The 8 crystals of four elements below are listed with their band gap, effective electron mass and effective hole mass, computed by PBE+D3(BJ) in Quantum ESPRESSO 7.5. Mean atomic mass: computed from the formula, independent of the calculations.

| crystal | structure | band gap (eV) | electron mass (mₑ) | hole mass (mₑ) | mean atomic mass (u) |
|---|---|---|---|---|---|
| Al2B2PN3 | Pmm2 | 1.0 | 0.4 | 1.2 | 18.6 |
| Al2GaBN4 | Amm2 | 1.8 | 0.3 | 2.0 | 23.8 |
| Al2GaBN4 | P-6m2 | 1.9 | 0.3 | 0.5 | 23.8 |
| ZnCdBr2Cl2 | Cm | 3.1 | 0.3 | 1.1 | 68.1 |
| Ga2In2Se3S | R3m | 0.4 | 0.1 | 0.2 | 79.8 |
| GaIn3Se3S | Cm | 0.5 | 0.1 | 0.2 | 85.4 |
| BiSbI3Cl3 | P3 | 2.2 | 0.5 | 1.7 | 102.2 |
| BiSbTeSe2 | R3m | 0.3 | 0.1 | 0.1 | 123.3 |

A larger band gap mostly goes with a larger effective electron mass in these crystals. A deviation: Al2GaBN4 (P-6m2) has band gap 1.9 eV and effective electron mass 0.3 mₑ, while Al2B2PN3 has band gap 1.0 eV and effective electron mass 0.4 mₑ. Although the band gap of Al2GaBN4 (P-6m2) is larger, its effective electron mass is smaller. Extremes of band gap: maximum 3.1 eV (ZnCdBr2Cl2), minimum 0.3 eV (BiSbTeSe2). The 3 crystals that contain selenium have a mean band gap of 0.4 eV, the remaining ones 2.0 eV.

Compared with measurement, band gaps from PBE+D3(BJ) are usually too small.